**Crystals of space group Cmcm: volume per atom and formation energy**

In VASP, with PBE, the volume per atom and formation energy were calculated for 14 crystals of space group Cmcm, and the table reports the results.

| crystal | volume per atom (Å³) | formation energy (eV/atom) |
|---|---|---|
| Zr2Ag | 21.0 | 0.01 |
| Lu3Cr6NiC2 | 14.1 | 0.01 |
| CrCo2SiB | 10.3 | -0.15 |
| Ta2CrFe3 | 13.0 | -0.19 |
| Ho2Mn3Si | 16.7 | -0.21 |
| La3MnNi3 | 21.2 | -0.22 |
| Hf2TiCr2Ge3 | 16.7 | -0.35 |
| NdAl2GaCo2 | 16.6 | -0.47 |
| Sm2Ga9Co3 | 16.2 | -0.47 |
| Er2Al5Ga4Co3 | 15.6 | -0.53 |
| TaFeB3 | 8.8 | -0.57 |
| Dy3Co2Si3 | 18.1 | -0.74 |
| Cs2LiCl3 | 33.0 | -1.93 |
| VCrO4 | 11.9 | -2.21 |

In this table, the volume per atom and the formation energy show no clear relation. Averaged over the 5 crystals that contain chromium, the volume per atom comes to 13.2 Å³. For the others the mean is 18.6 Å³. Among these crystals, Cs2LiCl3 has the largest volume per atom, at 33.0 Å³, while TaFeB3 has the smallest, at 8.8 Å³.